This table holds calculated density of states near the Fermi level and distance to the site's neighbours of 11 point defects in crystals that contain carbon. Method: PBEsol, program: Quantum ESPRESSO 7.5.

| crystal | crystal structure | defect | DOS within 0.4 eV of the Fermi level (states/eV per atom) | mean distance to neighbours (Å) |
|---|---|---|---|---|
| HfC | I4/mmm | 25% N, +1% biaxial strain in the (001) plane | 0.18 | 2.31 |
| Ti3NbC4 | Pmmm | 25% B | 0.19 | 2.21 |
| Hf5TiC2N4 | C2/m | 20% Zr | 0.28 | 2.29 |
| Zr2HfCN2 | P-3m1 | P-doped, cell of 24 atoms | 0.31 | 2.44 |
| Zr3Ta3Al2C4 | P-3m1 | 8.33% N | 0.32 | 2.23 |
| HfNbAlC | P-3m1 | Zr-doped, cell of 32 atoms | 0.34 | 2.25 |
| Ta3Nb3C2N | P3 | 25% S | 0.37 | 2.33 |
| Zr4Al2CN | P-3m1 | Ta-doped, cell of 32 atoms | 0.39 | 2.17 |
| TaNbC | P3m1 | 16.7% Sc | 0.47 | 2.25 |
| Zr2InC | P6_3/mmc | 25% Mg, −3% biaxial strain in the (0001) plane | 0.49 | 3.27 |
| V2SiC | R-3m | 25% N | 0.93 | 1.97 |

Here the density of states near the Fermi level says little about the distance to the site's neighbours.